## Crystals of space group Pmm2 and their formation energy and net spin moment per atom

The table holds 9 crystals of space group Pmm2. It lists their formation energy and net spin moment per atom. The unnamed code was used to compute these with PBE. The mean atomic mass is not a calculated result. It follows from the formula.

```json
[
  {"crystal": "MnFe2Co7Pt2", "mean atomic mass (u)": 80.8, "formation energy (eV/atom)": -0.053, "net moment per atom (μB)": 1.8},
  {"crystal": "Co11Ru", "mean atomic mass (u)": 62.4, "formation energy (eV/atom)": 0.050, "net moment per atom (μB)": 1.5},
  {"crystal": "Mn2FeCo3Ni6", "mean atomic mass (u)": 57.9, "formation energy (eV/atom)": -0.048, "net moment per atom (μB)": 1.4},
  {"crystal": "FeCo3", "mean atomic mass (u)": 58.2, "formation energy (eV/atom)": 0.047, "net moment per atom (μB)": 1.8},
  {"crystal": "TaVCN", "mean atomic mass (u)": 64.5, "formation energy (eV/atom)": -0.621, "net moment per atom (μB)": 0.0},
  {"crystal": "MnCo2Pt", "mean atomic mass (u)": 92.0, "formation energy (eV/atom)": -0.041, "net moment per atom (μB)": 1.7},
  {"crystal": "Co5Pd3Si2Ge2", "mean atomic mass (u)": 67.9, "formation energy (eV/atom)": -0.258, "net moment per atom (μB)": 0.1},
  {"crystal": "TaNb2Co8Ni", "mean atomic mass (u)": 74.7, "formation energy (eV/atom)": -0.205, "net moment per atom (μB)": 0.3},
  {"crystal": "CoNiSi2", "mean atomic mass (u)": 43.4, "formation energy (eV/atom)": -0.458, "net moment per atom (μB)": 0.1}
]
```

Crystals with a larger net spin moment per atom mostly have a higher formation energy as well. This is a tendency, not a strict rule. MnFe2Co7Pt2 and Co11Ru go against this tendency. MnFe2Co7Pt2 has the larger net spin moment per atom, 1.8 μB against 1.5 μB. Yet its formation energy is lower, -0.053 eV/atom against 0.050 eV/atom.